**Computed change in volume per atom, substitution energy and distance to the site's neighbours for a set of point defects in crystals that contain nitrogen**

The table lists the calculated change in volume per atom, substitution energy and distance to the site's neighbours of 8 point defects in crystals that contain nitrogen. All values were obtained with PET-OMat-S+D3(BJ) in UPET 0.3.1.

```
crystal     crystal structure                      defect  change in volume (%)  substitution energy (eV)  mean distance to neighbours (Å)
SiGeSnN4                   Pm  Ga-doped, cell of 28 atoms                -2.169                     -0.79                           1.8913
Si2Ge3SnN8                R3m  Al-doped, cell of 28 atoms                 1.244                      0.74                           2.0113
YAl2N3                  P-3m1  Ti-doped, cell of 24 atoms                 0.697                     -0.89                           2.1193
AlGaInN3                 Imm2  Cd-doped, cell of 30 atoms                 0.400                      1.76                           2.2157
YScAl2N4                 P2/m  Zn-doped, cell of 32 atoms                 1.080                      3.19                           2.2408
SiGe5N8                    Pm  Se-doped, cell of 28 atoms                 3.120                      3.19                           2.4674
Y2Sc3GaN6                P3m1  Sr-doped, cell of 48 atoms                 0.864                      3.64                           2.4741
YSc3InN5                 I4mm  Ge-doped, cell of 50 atoms                 3.056                      7.25                           2.5306
```

Ordering the crystals by distance to the site's neighbours shows that the substitution energy is generally higher where the distance to the site's neighbours is larger. The tendency does not hold for Ti-doped YAl2N3 compared with Ga-doped SiGeSnN4. Although the distance to the site's neighbours of Ti-doped YAl2N3 is larger, at 2.1193 Å against 1.8913 Å, its substitution energy of -0.89 eV is lower than the -0.79 eV of Ga-doped SiGeSnN4. Averaged over the 3 crystals that contain scandium, the substitution energy is 4.69 eV. For the remaining crystals it is 0.80 eV. The substitution energy is highest for Ge-doped YSc3InN5, at 7.25 eV, and lowest for Ti-doped YAl2N3, at -0.89 eV. All defects carry no charge. Their energies refer to exchange of atoms with the pure elements.